# Density and shear modulus, calculated for crystals of four elements

Below are 9 crystals of four elements with their density and shear modulus. All values were calculated with PET-MAD-S 1.6 using UPET 0.3.1.

| crystal | density (g/cm³) | shear modulus (GPa) |
|---|---|---|
| Li4Mg8Ga3Ag (Pm-3m) | 3.111 | 33 |
| Al5GaAs3P3 (Cm) | 3.334 | 43 |
| Mg2Cd2HgS5 (R3m) | 4.307 | 16 |
| AlGaIn2Sb4 (Pmm2) | 5.272 | 23 |
| AlWCN (P3m1) | 8.386 | 90 |
| Ta3Nb3AsP5 (Cm) | 9.032 | 99 |
| TaWMo2As6 (Cm) | 9.217 | 70 |
| ZrHf5Al2N2 (Cm) | 10.555 | 92 |
| ZrHf5C2N4 (Cmmm) | 12.236 | 158 |

On the whole, the shear modulus rises with the density. Compare Mg2Cd2HgS5 with Li4Mg8Ga3Ag: the density is 4.307 g/cm³ against 3.111 g/cm³, so higher for Mg2Cd2HgS5, while the shear modulus of Mg2Cd2HgS5 is lower, 16 GPa against 33 GPa. The shear modulus of ZrHf5C2N4 is the highest in the table, at 158 GPa, and that of Mg2Cd2HgS5 the lowest, at 16 GPa.

Such calculations cannot confirm that all of these crystals can be made. Some have so far existed only on paper.